# Density of states near the Fermi level and work function for a set of films that contain zirconium

This table contains 16 films that contain zirconium and their density of states near the Fermi level and work function, each calculated with LDA in CP2K 2026.2. The geometries used here had been relaxed with PBEsol.

```
crystal        crystal structure                   film  DOS within 0.2 eV of the Fermi level (states/eV per atom)  work function (eV)
Zr3CN2(10-10)                  –  8 Å, C at the surface                                                        0.3                 5.0
ZrVNi4(100)                 C2/m                  7.8 Å                                                        1.0                 4.9
ZrP2(010)                   Pnma                  5.2 Å                                                        0.2                 4.5
ZrTiC2(010)                 Pmmn                  7.2 Å                                                        0.3                 4.2
ZrAs(11-20)             P6_3/mmc                  9.5 Å                                                        0.6                 4.2
Zr2Cu(110)                I4/mmm                 11.3 Å                                                        1.0                 4.2
Zr4CuAg(100)                C2/m                 22.7 Å                                                        1.0                 4.1
ZrTiSi2(010)              P2_1/m                  5.5 Å                                                        0.5                 4.1
Zr2Fe(101)                I4/mcm                  8.3 Å                                                        1.3                 4.0
Zr2InC(11-20)           P6_3/mmc                  5.0 Å                                                        0.8                 3.8
ZrAg(100)                 P4/nmm                  3.4 Å                                                        1.2                 3.8
ZrTiS2(110)                 P4mm                  9.8 Å                                                        0.8                 3.7
Zr3C2N(10-10)             P6_322                  9.7 Å                                                        0.4                 3.5
ZrTi5N6(100)                C2/m                  6.4 Å                                                        0.4                 3.5
Zr2Si(100)                I4/mcm                  6.6 Å                                                        0.9                 3.0
ZrN(001)               rock salt                 20.5 Å                                                        0.3                 2.7
```

The density of states near the Fermi level ranges from 0.2 states/eV per atom for ZrP2(010) to 1.3 states/eV per atom for Zr2Fe(101). The work function varies without clear dependence on the density of states near the Fermi level in this table. The 4 crystals that contain nitrogen have a mean density of states near the Fermi level of 0.3 states/eV per atom, the others one of 0.8 states/eV per atom.